### Calculated mean nearest-neighbour distance, density, minimum optical phonon frequency and maximum zone-centre phonon frequency without LO shift of crystals that contain iodine

Here we give the mean nearest-neighbour distance, density, minimum optical phonon frequency and maximum zone-centre phonon frequency without LO shift of 15 crystals that contain iodine. The values come from PET-OMat-S calculations in UPET 0.3.1.

```
crystal	mean nearest-neighbour distance (Å)	density (g/cm³)	min. optical phonon at Γ (cm⁻¹)	max. phonon at Γ, no LO shift (cm⁻¹)
Mg3CdI2N2 (Cmm2)	2.2933	4.224	62	543
MnNiPI (P3m1)	2.4502	6.052	35	285
Li6ICl5 (Cmmm)	2.5365	2.513	-100	384
Nb2Se8I (I422)	2.5380	4.975	31	298
Ag2PtI3Br (Amm2)	2.6552	6.295	-54	220
Li2CuI3 (P-3m1)	2.9329	4.913	-29	295
MnTl2CoI6 (P-3m1)	2.9683	5.625	-32	150
Na2PtI6 (Fm-3m)	2.9756	4.748	-68	178
LiTl2SbI6 (Fm-3m)	3.1874	5.168	-39	200
Cs2CdSnI6 (P4/m)	3.2460	4.518	-46	108
Cs2Pb2I3Br3 (Pmmm)	3.3180	4.507	-33	109
K3ErI6 (Fm-3m)	3.3289	3.397	-49	137
RbKSn2I6 (P4/mmm)	3.3899	3.788	-45	111
Cs2SnPbI6 (P4/mmm)	3.4206	4.396	-36	110
Ba2SbI (P3m1)	3.4759	4.065	40	108
```

The minimum optical phonon frequency ranges from -100 cm⁻¹ for Li6ICl5 to 62 cm⁻¹ for Mg3CdI2N2. The minimum optical phonon frequency does not follow the density in any clear way here. Read negative entries as imaginary frequencies. Where one appears, the structure is not stable in this form.